Here you will find calculated values of the surface energy and ionisation energy for 10 films that contain gallium. The calculations were done with PBE in GPAW.

| crystal | crystal structure | film | surface energy (J/m²) | ionisation energy (eV) |
|---|---|---|---|---|
| Ga2InSb3(010) | Imm2 | 6.7 Å | 0.44 | 4.60 |
| CsRbGa2S4(100) | C2 | 17.7 Å | 0.16 | 5.05 |
| CsGaS2(001) | C2/c | 13.8 Å | 0.36 | 5.24 |
| AlGa2SbAs2(100) | I-4m2 | 6.3 Å | 0.59 | 4.80 |
| GaAs(10-10) | wurtzite | 3.5 Å | 0.40 | 5.30 |
| Al2GaAs2P(100) | I-4m2 | 4.0 Å | 0.61 | 5.37 |
| Ga3SbAs2(010) | Imm2 | 6.3 Å | 0.57 | 4.60 |
| Ga3Sb2As(100) | Imm2 | 4.3 Å | 0.37 | 4.97 |
| Al2GaP3(100) | I-4m2 | 7.7 Å | 0.84 | 5.66 |
| GaAgSe2(110) | I-42d | 8.6 Å | 0.26 | 5.67 |

Knowing the ionisation energy of a crystal in this set does not tell you much about its surface energy. Al2GaP3(100) and GaAgSe2(110) have nearly the same ionisation energy (5.66 eV and 5.67 eV), but clearly different values of the surface energy: 0.84 J/m² and 0.26 J/m². For the 3 crystals in the table that contain aluminium, the surface energy averages 0.68 J/m², while the remaining crystals average 0.37 J/m².